### Crystals that contain gallium: calculated volume per atom and density

Below are 11 crystals that contain gallium with their volume per atom and density, as calculated using the unnamed plane-wave code with PBE. Mean atomic mass in the table comes from the chemical formula, not from the calculations. PBE usually gives volumes slightly larger than measured, and so densities slightly too low.

| crystal | volume per atom (Å³) | mean atomic mass (u) | density (g/cm³) |
|---|---|---|---|
| Al2GaP2 (P4/mmm) | 21.8 | 37 | 2.825 |
| Ga2P3 (Pm-3m) | 21.5 | 46 | 3.591 |
| GaS3 (P6_3/mmc) | 18.7 | 41 | 3.675 |
| GaSiP (P4/nmm) | 16.9 | 43 | 4.230 |
| Al3GaSb4 (Pmm2) | 30.1 | 80 | 4.396 |
| Ga4O (P-6m2) | 17.9 | 59 | 5.481 |
| ScGa3As2 (P6/mmm) | 20.3 | 67 | 5.506 |
| Ga2F (R-3m) | 15.7 | 53 | 5.579 |
| Al4GaRu2 (C2/m) | 15.8 | 54 | 5.687 |
| GaPt2F (P6/mmm) | 15.5 | 120 | 12.857 |
| GaIr3 (Cmmm) | 14.5 | 162 | 18.472 |

Of all entries, Al3GaSb4 has the largest volume per atom at 30.1 Å³, while GaIr3 has the smallest at 14.5 Å³. Crystals with a higher density mostly have a smaller volume per atom, though not in every case. Against the tendency, ScGa3As2 shows a higher density than GaSiP (5.506 g/cm³ vs. 4.230 g/cm³), while its volume per atom is larger (20.3 Å³ vs. 16.9 Å³). The higher density of ScGa3As2 despite its larger volume per atom comes from its heavier atoms, 67 u on average against 43 u for GaSiP. Another departure from the trend involves Al3GaSb4 and Ga2P3. Although the density of Al3GaSb4 is higher (4.396 g/cm³ versus 3.591 g/cm³), its volume per atom of 30.1 Å³ is larger than the value of 21.5 Å³ for Ga2P3. Why is Al3GaSb4 denser than Ga2P3 when its volume per atom is larger? Its atoms weigh more on average, 80 u against 46 u, and that accounts for it. For the 3 entries that contain aluminium, the mean volume per atom comes to 22.6 Å³. For the rest it is 17.6 Å³.